The following table gives calculated values of degree of spin polarisation near the Fermi level and volume per atom for 9 crystals of space group P-6m2. All values were obtained with PBE in VASP 6.6.1.

| crystal | degree of spin polarisation (%) | volume per atom (Å³) |
|---|---|---|
| TaFeN2 | 45.67 | 10.28 |
| GaCo4Bi | 58.77 | 13.69 |
| FePd9 | 30.07 | 15.11 |
| ScV2IN2 | 2.54 | 14.18 |
| TiNb4C2N3 | 12.44 | 11.03 |
| In2Co2AgAu | 61.17 | 17.27 |
| Ni3Pd | 81.71 | 12.24 |
| Cr3Fe3Pb2 | 18.73 | 15.37 |
| Ru4SiPb | 30.23 | 15.40 |

The degree of spin polarisation near the Fermi level ranges from 2.54 % for ScV2IN2 to 81.71 % for Ni3Pd. The table offers no clear connection between the degree of spin polarisation near the Fermi level of a crystal and its volume per atom.